Computed maximum gap near the Fermi level and maximum atomic spin moment for point defects in crystals that contain lanthanum

The 13 point defects in crystals that contain lanthanum in the table below were treated with PBE in VASP 6.6.1, and their calculated maximum gap near the Fermi level and maximum atomic spin moment are listed.

| crystal | crystal structure | defect | max. gap near the Fermi level (eV) | max. spin moment of an atom (μB) |
|---|---|---|---|---|
| La2HfWO8 | Pc | La vacancy (site 2 of 2), cell of 23 atoms | 2.83 | 0.488 |
| LaTaO4 | Cmc2_1 | N-doped, cell of 24 atoms | 2.09 | 0.479 |
| LaYNb2O8 | C2 | Nb interstitial, cell of 25 atoms | 2.31 | 0.343 |
| LaCeBr6 | P-6 | 16.7% S | 0.38 | 0.000 |
| LaGaO3 | R-3c | Zn-doped, cell of 30 atoms | 3.26 | 0.113 |
| LaHf2AgO6 | Pmn2_1 | Ag vacancy, cell of 39 atoms | 3.03 | 0.139 |
| LaSeBr | Pnma | 25% S | 1.17 | 0.283 |
| La2O3 | Ia-3 | Ti-doped, cell of 40 atoms | 3.08 | 0.771 |
| RbLaO2 | R-3m | Rb vacancy, cell of 27 atoms | 3.66 | 0.076 |
| LaAgO2 | R-3m | Ce-doped, cell of 28 atoms | 2.87 | 0.797 |
| KLaTi2O6 | Amm2 | Ti vacancy (site 2 of 2), cell of 29 atoms | 1.70 | 0.693 |
| LaYAlGaO6 | R3 | Cd-doped, cell of 40 atoms | 3.74 | 0.070 |
| LaInCu2O4 | C2/m | 6.25% N, +2% biaxial strain in the (001) plane | 0.66 | 0.323 |

At 3.74 eV, the maximum gap near the Fermi level of Cd-doped LaYAlGaO6 is the largest in the set. The smallest value, 0.38 eV, belongs to LaCeBr6 with 16.7% S. The maximum gap near the Fermi level gives no useful indication of the maximum atomic spin moment for the crystals listed here.